For 11 crystals that contain arsenic, the density, Poisson's ratio and volume per atom given here were computed at the PET-MAD-S 1.6+D3(BJ) level using UPET 0.3.1.

\begin{tabular}{lrrrr}
\hline
crystal & structure & density (g/cm³) & Poisson's ratio & volume per atom (Å³) \\
\hline
Ga4SbAs2P & Cm & 5.205 & 0.244 & 23.2 \\
Ga6Cu2As3PTe4 & Fmm2 & 5.609 & 0.268 & 24.3 \\
In3As2P & P3m1 & 5.366 & 0.316 & 27.1 \\
Ga3SbAsP & Imm2 & 5.161 & 0.242 & 23.4 \\
Cd2SiGeAs4 & I-4 & 5.360 & 0.291 & 24.2 \\
Nb4As3P & C2 & 7.725 & 0.258 & 16.9 \\
AlIn2AsP2 & Cm & 4.469 & 0.289 & 24.4 \\
In4SbAs2P & Cm & 5.495 & 0.309 & 28.8 \\
AlGaIn4As6 & Cm & 5.345 & 0.289 & 26.0 \\
Al4SbAs2P & Cm & 3.630 & 0.263 & 23.5 \\
AlGa3Sb3As & R3m & 5.219 & 0.260 & 26.9 \\
\hline
\end{tabular}

- Among the crystals listed, In3As2P has the highest Poisson's ratio, at 0.316, while Ga3SbAsP has the lowest, at 0.242.
- The volumes per atom and Poisson's ratios broadly follow each other: where the volume per atom is larger, the Poisson's ratio is mostly higher too.
- A case that does not fit is the comparison of AlGa3Sb3As (volume per atom 26.9 Å³, Poisson's ratio 0.260) with Cd2SiGeAs4 (volume per atom 24.2 Å³, Poisson's ratio 0.291), where the larger volume per atom is accompanied by a lower Poisson's ratio.